## The band gaps of crystals of space group P3_121 from calculation

For 11 crystals of space group P3_121, the table gives the band gaps as calculated with WC in GPAW. The structures had been relaxed with PBEsol before these calculations. The mean atomic mass is not computed but derived from the chemical formula.

<table>
<tr><th>crystal</th><th>band gap (eV)</th><th>mean atomic mass (u)</th></tr>
<tr><td>BeF2</td><td>8.49</td><td>15.67</td></tr>
<tr><td>BPO4</td><td>7.25</td><td>17.63</td></tr>
<tr><td>SiO2</td><td>5.81</td><td>20.03</td></tr>
<tr><td>AlPO4</td><td>5.72</td><td>20.33</td></tr>
<tr><td>HfO2</td><td>4.72</td><td>70.16</td></tr>
<tr><td>ZrO2</td><td>4.63</td><td>41.07</td></tr>
<tr><td>GaPO4</td><td>4.58</td><td>27.45</td></tr>
<tr><td>GeO2</td><td>3.41</td><td>34.88</td></tr>
<tr><td>InPO4</td><td>3.12</td><td>34.96</td></tr>
<tr><td>InAsO4</td><td>2.41</td><td>42.29</td></tr>
<tr><td>Te</td><td>0.00</td><td>127.60</td></tr>
</table>

Where the band gap is larger, the mean atomic mass is mostly lower. HfO2 runs against this tendency: its band gap is larger than that of GeO2 (4.72 eV vs. 3.41 eV), but its mean atomic mass is higher (70.16 u vs. 34.88 u).

Among these crystals, BeF2 has the largest band gap, at 8.49 eV, and Te the smallest band gap, at 0.00 eV. Going down the group in BPO4 7.25 eV, AlPO4 5.72 eV, GaPO4 4.58 eV, InPO4 3.12 eV, with only one element replaced, the band gap decreases throughout.